# Comparison of ionisation energy, electron affinity and band gap across films that contain magnesium

The following values of ionisation energy, electron affinity and band gap were computed for 8 films that contain magnesium. All calculations were performed with r2SCAN in VASP. The crystal structures had been relaxed with PBE before these calculations were made.

| crystal | crystal structure | film | ionisation energy (eV) | electron affinity (eV) | band gap (eV) |
|---|---|---|---|---|---|
| Mg5CdO6(100) | C2/m | 13.9 Å | 4.58 | 3.017 | 1.561 |
| MgZnO2(110) | P4/mmm | 8.6 Å | 4.77 | 3.014 | 1.754 |
| MgPbTeSe(11-20) | R3m | 4.3 Å | 5.43 | 3.161 | 2.265 |
| Sr2MgWO6(100) | I4/m | 11.3 Å | 5.56 | 3.241 | 2.317 |
| MgO(110) | – | 10 Å, Mg at the surface | 4.85 | 2.268 | 2.582 |
| Mg5Te2S3(100) | I-4m2 | 8.6 Å | 5.68 | 2.996 | 2.680 |
| MgTe(11-20) | wurtzite | 6.9 Å | 6.05 | 2.833 | 3.218 |
| MgBeO2(11-20) | P3m1 | 9.1 Å | 5.63 | 1.504 | 4.123 |

If the crystals are compared pairwise, the one with the larger electron affinity mostly has the smaller band gap. An exception to this is found in Sr2MgWO6(100) and Mg5CdO6(100). The electron affinity of Sr2MgWO6(100) is larger (3.241 eV against 3.017 eV), yet its band gap is larger, at 2.317 eV compared with 1.561 eV. Of the crystals listed, Sr2MgWO6(100) has the largest electron affinity (3.241 eV), while MgBeO2(11-20) has the smallest electron affinity (1.504 eV).